Crystals that contain nickel: formation energy, density and volume per atom

For 10 crystals that contain nickel I have put together the formation energy, density and volume per atom below. None of these numbers are measured. They come from PBE calculations run in VASP 6.6.1.

```
crystal	structure	formation energy (eV/atom)	density (g/cm³)	volume per atom (Å³)
Ti7NiSi8	Cm	-0.6390	4.4	14.7
ZrNiSi4	R-3m	-0.4036	4.6	15.9
ZrNiSi2Ge2	F222	-0.1098	6.1	15.9
Ni2SiGe	Pmn2_1	-0.3974	7.0	13.0
Ni2SiGe	P4/mmm	-0.2097	7.1	12.7
Ni5Te8	P-3m1	-0.2194	7.7	21.9
Ni5Te8	C2/m	-0.2193	7.7	21.9
CeNi4Sn	Cmmm	-0.3820	8.7	15.7
Fe2Ni6Pd3Pt	Pmm2	-0.0483	10.7	12.7
NiIr	Fd-3m	0.0332	16.0	13.0
```

The formation energy and the density mostly move together in this table, with a higher formation energy usually meaning a higher density. An example that does not fit is ZrNiSi2Ge2, whose formation energy of −0.1098 eV/atom is higher than the −0.3820 eV/atom of CeNi4Sn, while its density, at 6.1 g/cm³, is lower than the 8.7 g/cm³ of CeNi4Sn. The density ranges from 4.4 g/cm³ for Ti7NiSi8 up to 16.0 g/cm³ for NiIr. Among the 5 crystals that contain silicon, the density averages 5.8 g/cm³, while the other crystals average 10.2 g/cm³.